Crystals of space group Cm: calculated mean nearest-neighbour distance and band gap

Below, 13 crystals of space group Cm are listed together with their mean nearest-neighbour distance and band gap, which were obtained from vdW-DF-cx calculations in SIESTA 5.4.2. Unlike the other columns, the mean atomic mass follows directly from the formula.

\begin{tabular}{lrrr}
\hline
crystal & mean nearest-neighbour distance (Å) & mean atomic mass (u) & band gap (eV) \\
\hline
TaNb3N4O4 & 1.9466 & 48.3 & 1.7 \\
CdZnS2 & 2.3975 & 60.5 & 1.5 \\
GaAlSb2 & 2.6776 & 85.1 & 0.4 \\
LaYC2I2 & 2.3139 & 84.3 & 0.0 \\
AlIn3P4 & 2.4749 & 61.9 & 1.1 \\
CaMg3Se4 & 2.6184 & 53.6 & 2.7 \\
InSbTe3 & 2.9964 & 123.9 & 0.0 \\
AlBSbN & 1.8824 & 43.4 & 0.0 \\
Lu2NbAlO7 & 1.8887 & 52.9 & 4.0 \\
Si6SnC & 2.1823 & 37.4 & 0.0 \\
Hf2SeS3 & 2.5316 & 88.7 & 0.2 \\
SrSn3O4 & 2.2152 & 63.5 & 0.9 \\
GaInO3 & 1.9844 & 46.5 & 1.0 \\
\hline
\end{tabular}

The smallest mean nearest-neighbour distance was calculated for AlBSbN and the largest for InSbTe3, with values of 1.8824 Å and 2.9964 Å respectively. A tendency is seen for the mean nearest-neighbour distance to rise with the mean atomic mass: a higher mean atomic mass mostly goes with a larger mean nearest-neighbour distance. Against the trend, a higher mean atomic mass is found for LaYC2I2 than for CaMg3Se4 (84.3 u and 53.6 u), whereas the mean nearest-neighbour distance of LaYC2I2 is smaller: 2.3139 Å, compared with 2.6184 Å. The mean atomic mass is nearly the same for CaMg3Se4 (53.6 u) and Lu2NbAlO7 (52.9 u), but the mean nearest-neighbour distance differs clearly: 2.6184 Å against 1.8887 Å.